Below you will find 15 crystals that contain silver. Their volume per atom and density were calculated with PBEsol, and VASP was the program used. Only the mean atomic mass is not calculated here. It is simply derived from the formula of each crystal.

| crystal | structure | volume per atom (Å³) | density (g/cm³) | mean atomic mass (u) |
|---|---|---|---|---|
| CdAg3 | Cu3Au type | 17.3 | 10.46 | 109.00 |
| La4AgAu3Sb8 | P-42m | 25.3 | 9.13 | 139.28 |
| Ag3Sn2Pb5Bi2Te12 | P1 | 30.2 | 8.11 | 147.76 |
| AgBr | rock salt | 22.8 | 6.83 | 93.89 |
| ScAgTe2 | R-3m | 25.6 | 6.62 | 102.01 |
| ScAg | CsCl type | 19.4 | 6.55 | 76.41 |
| AgBiSCl2 | Cmcm | 23.3 | 5.99 | 83.96 |
| LaAgS2 | R-3m | 21.9 | 5.90 | 77.72 |
| NaAg2H3 | Cmmm | 12.7 | 5.26 | 40.29 |
| CaAgI | P4/nmm | 29.0 | 5.24 | 91.62 |
| Cs2InAgBr6 | Fm-3m | 32.5 | 4.95 | 96.79 |
| Al3Ag | Cu3Au type | 16.4 | 4.78 | 47.20 |
| AgCl | zinc blende | 25.4 | 4.68 | 71.66 |
| TiAg2S3 | P3m1 | 21.5 | 4.63 | 59.96 |
| K2YAgCl6 | Fm-3m | 28.7 | 2.82 | 48.77 |

- A quick scan shows that the density ranges from 2.82 g/cm³ for K2YAgCl6 up to 10.46 g/cm³ for CdAg3.
- Next, compare density and mean atomic mass. In this table, a higher density usually goes along with a higher mean atomic mass.
- Looking closely, ScAg and Cs2InAgBr6 do not fit the pattern. The density is 6.55 g/cm³ for ScAg and 4.95 g/cm³ for Cs2InAgBr6, while the mean atomic mass is 76.41 u for ScAg and 96.79 u for Cs2InAgBr6, so the mean atomic mass of ScAg is lower.
- Since density is mean atomic mass divided by volume per atom, heavier atoms can be outweighed by a larger volume. That is what happens for Cs2InAgBr6: its volume per atom is 32.5 Å³, against 19.4 Å³ for ScAg, so it ends up less dense despite its heavier atoms.
- Two crystals, NaAg2H3 and CaAgI, have nearly equal density (5.26 g/cm³, 5.24 g/cm³). Their mean atomic mass, on the other hand, is clearly different: 40.29 u compared with 91.62 u.
- Here is another way to group the data. Taking only the 3 crystals that contain chlorine, the mean density is 4.50 g/cm³. All the others give 6.54 g/cm³.